# Arsenic-doped crystals: calculated maximum gap near the Fermi level, change in volume per atom and distance to the site's neighbours

We calculate the maximum gap near the Fermi level, change in volume per atom and distance to the site's neighbours of 7 arsenic-doped crystals with optB88-vdW in CP2K, and the table below gives the results.

<table>
<tr><th>crystal</th><th>crystal structure</th><th>defect</th><th>max. gap near the Fermi level (eV)</th><th>change in volume (%)</th><th>mean distance to neighbours (Å)</th></tr>
<tr><td>Sr2Ca2BiSbO</td><td>I4mm</td><td>As-doped, cell of 35 atoms</td><td>0.88</td><td>-1.620</td><td>3.3046</td></tr>
<tr><td>WMoTeSe3</td><td>Cm</td><td>As-doped, cell of 24 atoms</td><td>0.62</td><td>-0.591</td><td>2.5500</td></tr>
<tr><td>Si5Ge</td><td>C2/m</td><td>As-doped, cell of 24 atoms</td><td>0.52</td><td>-0.128</td><td>2.4810</td></tr>
<tr><td>Bi2Te3</td><td>R-3m</td><td>As-doped, cell of 35 atoms</td><td>0.36</td><td>-1.710</td><td>2.8776</td></tr>
<tr><td>Sb2TeSe2</td><td>R3m</td><td>As-doped, cell of 35 atoms</td><td>0.33</td><td>-0.660</td><td>2.9855</td></tr>
<tr><td>W2TeSe2S</td><td>P3m1</td><td>As-doped, cell of 24 atoms</td><td>0.30</td><td>-0.609</td><td>2.5603</td></tr>
<tr><td>PbSe</td><td>rock salt</td><td>As-doped, cell of 32 atoms</td><td>0.26</td><td>-1.066</td><td>3.0547</td></tr>
</table>

Of all entries, As-doped Sr2Ca2BiSbO shows the largest distance to the site's neighbours (3.3046 Å) and As-doped Si5Ge the smallest distance to the site's neighbours (2.4810 Å). The distance to the site's neighbours tends to fall as the change in volume per atom rises: where the change in volume per atom is larger, the distance to the site's neighbours is mostly smaller. As-doped PbSe and As-doped Bi2Te3 go against this tendency. The change in volume per atom of As-doped PbSe is larger (-1.066 % against -1.710 %), yet its distance to the site's neighbours is larger (3.0547 Å against 2.8776 Å).